Crystals of space group P-6m2: density of states near the Fermi level, maximum atomic spin moment and volume per atom

The calculations used vdW-DF-C09 in SIESTA and cover 7 crystals of space group P-6m2. For each, the table gives the density of states near the Fermi level, maximum atomic spin moment and volume per atom.

\begin{tabular}{lrrr}
\hline
crystal & DOS within 0.2 eV of the Fermi level (states/eV per atom) & max. spin moment of an atom (μB) & volume per atom (Å³) \\
\hline
VWTe2Se2 & 0.3 & 0.844 & 22.24 \\
VCrS4 & 0.4 & 0.388 & 15.93 \\
Ti3Fe3Sn2 & 1.1 & 2.016 & 15.53 \\
Cr3Fe3Sn2 & 0.7 & 2.154 & 13.78 \\
Mn3Fe3Sn2 & 0.8 & 1.940 & 13.30 \\
Fe3Ni3Sn2 & 0.9 & 2.257 & 12.96 \\
VWO4 & 0.4 & 0.432 & 10.76 \\
\hline
\end{tabular}

The maximum atomic spin moment is largest for Fe3Ni3Sn2 and smallest for VCrS4. The density of states near the Fermi level mostly increases with the maximum atomic spin moment, so a larger maximum atomic spin moment usually means a higher density of states near the Fermi level. VWTe2Se2 and VCrS4 run against this tendency. VWTe2Se2 has the larger maximum atomic spin moment of the two (0.844 μB against 0.388 μB), yet its density of states near the Fermi level is lower (0.3 states/eV per atom against 0.4 states/eV per atom). Averaged over the 3 crystals that contain vanadium, the maximum atomic spin moment is 0.555 μB, against 2.092 μB for the rest.